Here are the bulk modulus, Poisson's ratio, Young's modulus and minimum optical phonon frequency I got for 15 crystals that contain carbon. All values were calculated in tblite 0.8.0 with GFN1-xTB.

| crystal | structure | bulk modulus (GPa) | Poisson's ratio | Young's modulus (GPa) | min. optical phonon at Γ (cm⁻¹) |
|---|---|---|---|---|---|
| HfTi3CN3 | P4mm | 225.6 | 0.2730 | 307 | 108.34 |
| Ti3CN2 | Immm | 247.5 | 0.2943 | 305 | 177.24 |
| SiC | P-6m2 | 197.7 | 0.2449 | 303 | 194.78 |
| Si4SnC5 | I-4 | 193.4 | 0.2424 | 299 | 185.42 |
| TiVCN | P4/mmm | 237.2 | 0.2969 | 289 | 234.73 |
| GeC | wurtzite | 159.9 | 0.2220 | 267 | 126.95 |
| GeC | P3m1 | 160.1 | 0.2232 | 266 | 87.41 |
| HfTi5C2N2 | C2 | 192.9 | 0.3398 | 185 | 109.91 |
| Si2GeC | P-4m2 | 125.2 | 0.2763 | 168 | 155.35 |
| Si3Ge2SnC2 | Pmm2 | 115.7 | 0.3287 | 119 | 73.18 |
| TiC | P6_3/mmc | 181.5 | 0.3973 | 112 | 240.92 |
| HfSi3C4 | P3m1 | 162.3 | 0.3901 | 107 | 64.15 |
| Si3Ge3SnC | P3m1 | 84.6 | 0.3281 | 87 | 48.71 |
| ZrSi3Ge3C | P3m1 | 87.8 | 0.3515 | 78 | 34.57 |
| Ge8Sn3C | Pm | 72.5 | 0.3726 | 55 | 30.61 |

In terms of minimum optical phonon frequency, TiC was at the top with 240.92 cm⁻¹ and Ge8Sn3C at the bottom with 30.61 cm⁻¹. There was a general tendency for a higher bulk modulus to go with a higher minimum optical phonon frequency.

One exception was HfTi3CN3: its bulk modulus was higher than that of TiC (225.6 GPa against 181.5 GPa), yet its minimum optical phonon frequency was lower (108.34 cm⁻¹ against 240.92 cm⁻¹). Another exception was HfSi3C4. Its bulk modulus of 162.3 GPa was higher than the 125.2 GPa of Si2GeC, but its minimum optical phonon frequency, 64.15 cm⁻¹, was lower than the 155.35 cm⁻¹ of Si2GeC. Taking only the 7 crystals that contain germanium, I got a mean minimum optical phonon frequency of 79.54 cm⁻¹. The others gave a mean of 164.44 cm⁻¹.